This table gives calculated values of the mean nearest-neighbour distance, density of states near the Fermi level, electron mean free path at 300 K and phonon-limited resistivity at 300 K for 13 crystals that contain tungsten. The calculations were carried out with PBEsol in the unnamed plane-wave code.

\begin{tabular}{lrrrrr}
\hline
crystal & structure & mean nearest-neighbour distance (Å) & DOS within 0.2 eV of the Fermi level (states/eV per atom) & electron mean free path at 300 K (nm) & resistivity from phonons at 300 K (μΩ cm) \\
\hline
TaCo6W & P-6m2 & 2.455 & 0.941 & 8 & 15 \\
VWC2 & Pmm2 & 2.135 & 0.721 & 3 & 28 \\
TiW7 & P-4m2 & 2.582 & 0.657 & 5 & 33 \\
TaWC2 & Imm2 & 2.191 & 0.570 & 4 & 31 \\
VWSiC & Pmm2 & 2.216 & 0.566 & 2 & 84 \\
WMo2 & P4/mmm & 2.717 & 0.542 & 13 & 6 \\
Ta2WMoC4 & Pmm2 & 2.207 & 0.536 & 3 & 57 \\
WMoN & Imma & 2.101 & 0.500 & 3 & 38 \\
WMoC & P3m1 & 2.105 & 0.463 & 7 & 12 \\
Ta2W3 & R-3m & 2.740 & 0.402 & 24 & 5 \\
TaW2CN2 & Cm & 2.175 & 0.303 & 7 & 19 \\
Ta2WCN2 & P-6m2 & 2.183 & 0.271 & 6 & 54 \\
WN & Cm & 2.079 & 0.131 & 18 & 24 \\
\hline
\end{tabular}

Of all the entries, VWSiC shows the shortest electron mean free path at 300 K and Ta2W3 the longest, with values of 2 nm and 24 nm respectively. Crystals with a longer electron mean free path at 300 K tend to have a lower phonon-limited resistivity at 300 K, although the relation is not strict. Not every pair follows this rule. With 6 nm against 3 nm, Ta2WCN2 has a longer electron mean free path at 300 K than VWC2, but its phonon-limited resistivity at 300 K is higher: 54 μΩ cm compared with 28 μΩ cm. Averaged over the 7 crystals that contain carbon, the electron mean free path at 300 K is 5 nm. For the remaining crystals the mean is 12 nm.